## Point defects in crystals that contain zirconium: gap between filled and empty levels and maximum atomic spin moment

The 6 point defects in crystals that contain zirconium in the table come with their gap between filled and empty levels and maximum atomic spin moment. These are HSE06 results from VASP. Before these calculations, all structures had been relaxed with PBEsol.

```
crystal     crystal structure                                      defect  gap between filled and empty levels (eV)  max. spin moment of an atom (μB)
ZrO2                 P4_2/nmc                  Ni-doped, cell of 24 atoms                                      0.00                             2.079
Zr2HfTiO8                C222                                       25% V                                      3.15                             0.982
ZrS2                        –         Zr vacancy, sheet, cell of 35 atoms                                      2.01                             0.368
ZrHfO4                  I-4m2                                       25% F                                      0.00                             0.705
Zr3Si3N8                   R3  N vacancy (next to 3 Si), cell of 27 atoms                                      0.00                             0.080
ZrHfTiGeO8                I-4            H interstitial, cell of 25 atoms                                      0.24                             0.823
```

The maximum atomic spin moment does not follow the gap between filled and empty levels in any obvious way.